Survey of Poisson's ratio, volume per atom and shear modulus in crystals that contain silicon

Each row gives the calculated Poisson's ratio, volume per atom and shear modulus for one of 13 crystals that contain silicon. The calculations used MACE-MPA-0, run in MACE 0.3.16.

| crystal | Poisson's ratio | volume per atom (Å³) | shear modulus (GPa) |
|---|---|---|---|
| ZnSiCl6 (R-3) | 0.32 | 21.99 | 10.3 |
| LaTaSiGeO8 (I-4m2) | 0.37 | 12.64 | 45.9 |
| FeMoSi2 (P2_1) | 0.28 | 13.00 | 89.3 |
| ZrHfSiGeO8 (I-4m2) | 0.31 | 11.62 | 84.6 |
| ScNbSi2O8 (I-4m2) | 0.31 | 10.84 | 86.5 |
| Cr6SiAs (Pm-3) | 0.27 | 11.52 | 122.9 |
| TiSi2GeN4O2 (P1) | 0.24 | 13.49 | 50.8 |
| Lu2Si3O9 (P6_3/mcm) | 0.34 | 13.05 | 50.0 |
| AlNi12SiGe2 (I4/mmm) | 0.31 | 11.22 | 80.4 |
| TaVSi2 (R-3m) | 0.27 | 15.08 | 64.8 |
| ZrSi3Ge2N8 (C2/m) | 0.24 | 10.04 | 135.6 |
| NiPtSiGe (P2_1/m) | 0.33 | 14.56 | 56.9 |
| HfSi2SnO8 (P-1) | 0.26 | 10.11 | 126.0 |

- Where the volume per atom is larger, the shear modulus is mostly lower.
- TaVSi2 and LaTaSiGeO8 depart from this. TaVSi2 has the larger volume per atom (15.08 Å³ against 12.64 Å³), yet its shear modulus is higher (64.8 GPa against 45.9 GPa).
- Another case concerns FeMoSi2 and AlNi12SiGe2. The volume per atom is larger for FeMoSi2 (13.00 Å³ versus 11.22 Å³), and yet the shear modulus of FeMoSi2 (89.3 GPa) is higher than that of AlNi12SiGe2 (80.4 GPa).
- ZnSiCl6 shows the largest volume per atom of the set, 21.99 Å³, and ZrSi3Ge2N8 the smallest, 10.04 Å³.